The table below lists 14 point defects in crystals that contain oxygen with their change in volume per atom and distance to the site's neighbours. All of these values come from CHGNet 0.3.0+D3(BJ) calculations run in the chgnet package.

```
crystal    crystal structure                      defect  change in volume (%)  mean distance to neighbours (Å)
RbNa2BO3                Pmmn  Si-doped, cell of 28 atoms                  4.18                           1.5950
ZnAlGaO4                 R3m                     6.25% N                  1.19                           1.8419
Na2PtO3                 Fddd  Al-doped, cell of 24 atoms                 -2.78                           1.9702
Sr2NiWO6                I4/m  Cu-doped, cell of 40 atoms                  0.07                           2.0802
ScAl2InO6                 R3  Zn-doped, cell of 40 atoms                 -0.03                           2.1504
Ga3InO6                   Cm                    11.1% Pb                  4.15                           2.1645
AlInO3                   R32  Zn-doped, cell of 40 atoms                 -1.27                           2.1948
HfTiO4                  C2/m                      25% Bi                  5.48                           2.2388
Al3GaO6                   R3  Pb-doped, cell of 40 atoms                  3.03                           2.2489
Gd2SeO2                P-3m1                       25% F                  0.41                           2.3710
Y2O3                    R-3c  Hg-doped, cell of 30 atoms                  0.18                           2.3939
HfSO                   P2_13  Cl-doped, cell of 24 atoms                  4.80                           2.4358
Ba2LaNbO6               C2/m                    16.7% Cl                 10.26                           2.7133
Sr2NiTeO6               I4/m   K-doped, cell of 50 atoms                 -0.43                           2.7855
```

Knowing the change in volume per atom of a crystal here doesn't let you guess its distance to the site's neighbours. There is no clear pattern between them. The distance to the site's neighbours is largest for K-doped Sr2NiTeO6 (2.7855 Å) and smallest for Si-doped RbNa2BO3 (1.5950 Å).